The following table gives the Fermi velocity and maximum atomic spin moment of 21 crystals that contain cobalt, as calculated in VASP with LAK. The crystal structures had been relaxed with PBEsol before these calculations were run.

| crystal | mean Fermi velocity (×10⁵ m/s) | max. spin moment of an atom (μB) |
|---|---|---|
| AlCo2Ru (Heusler) | 8.8 | 1.7 |
| FeCo (CsCl type) | 7.4 | 3.0 |
| CoCu3 (R-3m) | 6.4 | 2.0 |
| In2CoCu (P4/mmm) | 6.0 | 1.3 |
| FeCoNiPd (Pmmm) | 5.8 | 3.2 |
| FeCo2Pt (P-6m2) | 5.7 | 3.0 |
| MnCo2Ge (Heusler) | 5.5 | 3.3 |
| CoCu2Pt (R3m) | 5.5 | 2.1 |
| CoNi (P4/mmm) | 4.9 | 2.0 |
| AlCo (R-3m) | 4.7 | 1.6 |
| CoCuPt (P3m1) | 4.6 | 2.2 |
| FeCo2Ni (P3m1) | 4.3 | 2.8 |
| CoNi2Pt (P2/m) | 4.3 | 2.0 |
| TiAlCoRh (Pmmm) | 4.3 | 1.4 |
| Co3Rh (R-3m) | 4.1 | 2.0 |
| NbCo2 (CdI2 type) | 3.9 | 1.9 |
| InFeCo2 (Heusler) | 3.9 | 3.1 |
| Co2NiPt (Pmmm) | 3.8 | 2.1 |
| FeCo2Ni (P-6m2) | 3.6 | 2.8 |
| AlCoNiRh (I-4m2) | 3.6 | 1.9 |
| Fe2CoNi (R-3m) | 3.5 | 2.9 |

There is no clear connection between the Fermi velocity and the maximum atomic spin moment of these crystals. The mean maximum atomic spin moment is 3.0 μB for the 7 crystals that contain iron, and 2.0 μB for all the others. The maximum atomic spin moment ranges from 1.3 μB for In2CoCu to 3.3 μB for MnCo2Ge.